### Calculated lattice parameter a, electronic permittivity, density and static permittivity of crystals of space group P4_32_12

This section reports lattice parameter a, electronic permittivity, density and static permittivity of 6 crystals of space group P4_32_12, computed with PBE in VASP.

| crystal | a (Å) | electronic relative permittivity | density (g/cm³) | static relative permittivity |
|---|---|---|---|---|
| SO2 | 6.1595 | 2.08 | 1.473 | 4.0 |
| SiO2 | 5.0916 | 2.22 | 2.165 | 4.0 |
| GeO2 | 5.0925 | 2.90 | 3.671 | 5.7 |
| CO2 | 4.0751 | 3.28 | 3.111 | 7.6 |
| TeO2 | 4.9758 | 5.60 | 5.613 | 24.2 |
| Si | 5.6756 | 23.09 | 2.540 | 23.3 |

Crystals with a higher static permittivity tend to have a higher electronic permittivity as well, though not in every case. A counterexample is TeO2 against Si: its static permittivity is higher (24.2 against 23.3), but its electronic permittivity of 5.60 is lower than the 23.09 of Si. The electronic permittivity ranges from 2.08 for SO2 to 23.09 for Si. Replacing one element by the next one down its group does not shift the electronic permittivity in a consistent direction: CO2 3.28, SiO2 2.22, GeO2 2.90.